What follows is a table of effective hole mass, density, Poisson's ratio and Young's modulus for 12 crystals that contain tellurium, computed with PBEsol in VASP 6.6.1.

```json
[
  {"crystal": "Be4CdTe5", "structure": "I-4m2", "hole mass (mₑ)": 0.312, "density (g/cm³)": 5.4, "Poisson's ratio": 0.26, "Young's modulus (GPa)": 79.2},
  {"crystal": "MgZn2Cd2Te5", "structure": "Imm2", "hole mass (mₑ)": 0.207, "density (g/cm³)": 5.4, "Poisson's ratio": 0.33, "Young's modulus (GPa)": 43.1},
  {"crystal": "Cd4Te3Se", "structure": "Pmm2", "hole mass (mₑ)": 0.134, "density (g/cm³)": 5.8, "Poisson's ratio": 0.35, "Young's modulus (GPa)": 39.2},
  {"crystal": "Zn3Be3TeSe3S2", "structure": "P31m", "hole mass (mₑ)": 0.446, "density (g/cm³)": 4.7, "Poisson's ratio": 0.28, "Young's modulus (GPa)": 96.3},
  {"crystal": "MgZnTeSe", "structure": "Pmm2", "hole mass (mₑ)": 0.307, "density (g/cm³)": 4.5, "Poisson's ratio": 0.34, "Young's modulus (GPa)": 47.6},
  {"crystal": "ZnBe3Cd2Te3Se3", "structure": "P31m", "hole mass (mₑ)": 0.312, "density (g/cm³)": 5.4, "Poisson's ratio": 0.30, "Young's modulus (GPa)": 69.1},
  {"crystal": "KTeCN", "structure": "Pbcm", "hole mass (mₑ)": 2.041, "density (g/cm³)": 3.2, "Poisson's ratio": 0.28, "Young's modulus (GPa)": 18.3},
  {"crystal": "Al2TeC", "structure": "I-42d", "hole mass (mₑ)": 0.407, "density (g/cm³)": 4.3, "Poisson's ratio": 0.27, "Young's modulus (GPa)": 132.5},
  {"crystal": "MgCd2HgTe4", "structure": "I-4", "hole mass (mₑ)": 0.158, "density (g/cm³)": 5.8, "Poisson's ratio": 0.35, "Young's modulus (GPa)": 35.9},
  {"crystal": "GaInTeS", "structure": "Pmn2_1", "hole mass (mₑ)": 0.359, "density (g/cm³)": 5.7, "Poisson's ratio": 0.21, "Young's modulus (GPa)": 52.8},
  {"crystal": "Cd5Te4Se", "structure": "I-4m2", "hole mass (mₑ)": 0.138, "density (g/cm³)": 5.8, "Poisson's ratio": 0.35, "Young's modulus (GPa)": 38.7},
  {"crystal": "ZnCd3TeSe3", "structure": "P3m1", "hole mass (mₑ)": 0.176, "density (g/cm³)": 5.7, "Poisson's ratio": 0.35, "Young's modulus (GPa)": 45.0}
]
```

The 7 crystals that contain cadmium have a mean Poisson's ratio of 0.33, the others one of 0.28. On the whole, the effective hole mass goes down as the Poisson's ratio goes up: where the Poisson's ratio is higher, the effective hole mass is mostly smaller.

Compare KTeCN with GaInTeS: the Poisson's ratio is 0.28 for KTeCN and 0.21 for GaInTeS, so KTeCN has the higher Poisson's ratio. Even so, its effective hole mass of 2.041 mₑ is larger than the 0.359 mₑ of GaInTeS. Likewise, Zn3Be3TeSe3S2 has a higher Poisson's ratio than Be4CdTe5 (0.28 and 0.26), but the effective hole mass of Zn3Be3TeSe3S2 is larger than that of Be4CdTe5, with 0.446 mₑ against 0.312 mₑ.